**Sheets that contain tellurium compared by mean nearest-neighbour distance and effective electron mass**

PBE+D3(BJ) calculations in GPAW 26.7.0 gave the mean nearest-neighbour distance and effective electron mass listed here for 9 sheets that contain tellurium.

| crystal | form | mean nearest-neighbour distance (Å) | electron mass (mₑ) |
|---|---|---|---|
| MoTe4Br | 2 layers | 2.7621 | 0.386 |
| BiSbTe2S | 2 layers | 2.9251 | 0.088 |
| ScSb3Te4Se2 | single layer | 2.8313 | 0.147 |
| WTeSe | 2 layers | 2.6032 | 0.495 |
| In6TeSe4S | 2 layers | 2.6788 | 0.160 |
| GaIn3Te4 | 2 layers | 2.7318 | 0.144 |
| BiSbTeSe2 | 2 layers | 2.8997 | 0.095 |
| AlGaIn2Te2Se2 | 2 layers | 2.5830 | 0.184 |
| BiSbTe3 | single layer | 3.0459 | 0.097 |

WTeSe has the largest effective electron mass in the table, 0.495 mₑ, and BiSbTe2S the smallest, 0.088 mₑ. In most pairs of crystals, the one with the larger mean nearest-neighbour distance has the smaller effective electron mass. Compare MoTe4Br and In6TeSe4S: the mean nearest-neighbour distance is 2.7621 Å against 2.6788 Å, so larger for MoTe4Br, but the effective electron mass of MoTe4Br, 0.386 mₑ, is larger than the 0.160 mₑ of In6TeSe4S. Averaged over the 4 crystals that contain antimony, the effective electron mass is 0.107 mₑ, against 0.274 mₑ for the remainder.